This table covers 7 crystals that contain titanium. Its columns show the effective hole mass and band gap. Each value is the result of a calculation with PBEsol, done in FLEUR. The atom positions and cell shapes come from an earlier relaxation with r2SCAN.

```
crystal                hole mass (mₑ)  band gap (eV)
HfTiPb2O6 (Fm-3m)                 0.4            2.4
TiRhAs (half-Heusler)             0.6            0.8
Zr3TiO8 (P4/mmm)                  0.6            1.4
BaCaZrTiO6 (F-43m)                1.2            2.4
SrTiAl2O6 (R32)                   1.3            1.9
CaZrTiPbO6 (I-4)                  1.3            2.5
Ca2ZrTiO6 (P4/mmm)                1.5            1.7
```

Does the band gap follow the effective hole mass here? Not in any clear way. At the top for effective hole mass stands Ca2ZrTiO6, with 1.5 mₑ. At the bottom stands HfTiPb2O6, with 0.4 mₑ.

PBEsol tends to give band gaps that are smaller than the measured values.